Crystals of space group Imm2 that contain oxygen: formation energy and band gap

For 6 crystals of space group Imm2 that contain oxygen, the formation energy and band gap were calculated with LDA, using CP2K. The values are given in the table below. It should be noted that the mean atomic mass is taken from the formula rather than from the calculations. No statement on whether all of these crystals can be made follows from calculations of this kind, and some of them exist only on paper.

<table>
<tr><th>crystal</th><th>formation energy (eV/atom)</th><th>band gap (eV)</th><th>mean atomic mass (u)</th></tr>
<tr><td>Mg2Hg3O5</td><td>-1.2970</td><td>0.2</td><td>73.0</td></tr>
<tr><td>Mg2Cd3O5</td><td>-1.7239</td><td>0.4</td><td>46.6</td></tr>
<tr><td>ZnCdSn2O4</td><td>-1.1706</td><td>0.8</td><td>59.9</td></tr>
<tr><td>SiGeSn2O8</td><td>-2.1098</td><td>1.9</td><td>38.8</td></tr>
<tr><td>Ca3ZnO4</td><td>-2.6974</td><td>2.3</td><td>31.2</td></tr>
<tr><td>Zr2SiGeO8</td><td>-2.9894</td><td>2.3</td><td>34.3</td></tr>
</table>

- A higher formation energy tends to go with a higher mean atomic mass in this table.
- This does not hold for ZnCdSn2O4 and Mg2Hg3O5. The formation energy of ZnCdSn2O4 is higher (-1.1706 eV/atom against -1.2970 eV/atom), but its mean atomic mass is lower (59.9 u against 73.0 u).
- In this set, the formation energy is highest for ZnCdSn2O4 and lowest for Zr2SiGeO8, with values of -1.1706 eV/atom and -2.9894 eV/atom.